We calculate the net spin moments per atom of 11 crystals of two elements with PBE, using Quantum ESPRESSO, and collect the results in the table below. The calculations start from structures relaxed with PBEsol. The mean atomic mass is fixed by the formula and needs no calculation.

| crystal | structure | net moment per atom (μB) | mean atomic mass (u) |
|---|---|---|---|
| NiCu | P4/nmm | 0.20 | 61 |
| VO2 | P4_2/mnm | 0.33 | 28 |
| Co2Cu | CdI2 type | 1.09 | 60 |
| MnPd | CsCl type | 0.00 | 81 |
| MnS2 | Fd-3m | 0.95 | 40 |
| Co3O4 | Fd-3m | 0.43 | 34 |
| FeAg3 | Cu3Au type | 0.74 | 95 |
| Co3W | Pmmm | 0.56 | 90 |
| FeNi | Pmm2 | 1.61 | 57 |
| Co3Se4 | C2/m | 0.01 | 70 |
| Ni3Pd | Cu3Au type | 0.60 | 71 |

The largest net spin moment per atom belongs to FeNi, with 1.61 μB. At the other end, the net spin moment per atom of MnPd is smallest, with 0.00 μB. No consistent trend links the net spin moment per atom to the mean atomic mass among the crystals listed.